**Calculated formation energy and minimum optical phonon frequency for crystals of three elements**

Below are calculated values of the formation energy and minimum optical phonon frequency for 12 crystals of three elements. The method throughout was PBEsol+D3(BJ), run in SIESTA.

| crystal | formation energy (eV/atom) | min. optical phonon at Γ (cm⁻¹) |
|---|---|---|
| Li3SbO4 (P-43m) | −1.36 | −161 |
| Hg2SeS (P3m1) | −0.24 | 13 |
| ZnSnO2 (P2_1/m) | −1.29 | 64 |
| Cd2AsBr (P3m1) | −0.25 | 29 |
| Cs4SeS4 (P-43m) | −0.99 | 27 |
| BiSbSe3 (R3m) | −0.36 | 56 |
| Li4SO (P-43m) | −1.41 | −90 |
| GaInP2 (P3m1) | −0.20 | 57 |
| Zn2PBr (P3m1) | −0.25 | 61 |
| MgHgTe2 (I-42d) | −0.38 | 18 |
| Au4SO (P-43m) | 0.25 | 14 |
| In2PBr (Pmn2_1) | −0.33 | 34 |

As far as this table goes, knowing the minimum optical phonon frequency of a crystal tells one little about its formation energy. Where the table gives a phonon frequency below zero, read it as imaginary: the structure is not stable in this form.